## Data set of shear modulus, volume per atom, Debye temperature and Poisson's ratio for crystals of two elements

The table below contains 10 crystals of two elements. For each of them it gives the shear modulus, volume per atom, Debye temperature and Poisson's ratio, which were calculated with PET-OMat-S using UPET 0.3.1.

```
crystal   structure  shear modulus (GPa)  volume per atom (Å³)  elastic Debye temperature (K)  Poisson's ratio
CoOs5           R32                193.9                13.786                          426.9            0.264
NiB            Cmcm                105.5                 8.024                          637.8            0.320
Al3Mo5       I4/mcm                 92.4                15.422                          466.7            0.286
VPt4           I4/m                 82.6                15.048                          287.4            0.343
ThPt5        P6/mmm                 75.3                18.744                          258.3            0.328
Ta3Ge5         Pmmm                 62.7                17.100                          308.3            0.303
Nb5P6      P6_3/mcm                 54.4                17.215                          398.0            0.297
Al2Au     CdI2 type                 41.3                17.132                          291.6            0.314
Al7Ag          R-3m                 27.1                16.565                          353.9            0.340
PrTl3    Cu3Au type                 13.8                28.872                          123.4            0.354
```

The volume per atom ranges from 8.024 Å³ for NiB to 28.872 Å³ for PrTl3. In most cases, a crystal whose volume per atom is larger has a shear modulus that is lower, although there are exceptions. ThPt5 and Al7Ag go against this tendency. The volume per atom of ThPt5 (18.744 Å³) is larger than that of Al7Ag (16.565 Å³), yet its shear modulus (75.3 GPa) is higher than the shear modulus of Al7Ag (27.1 GPa).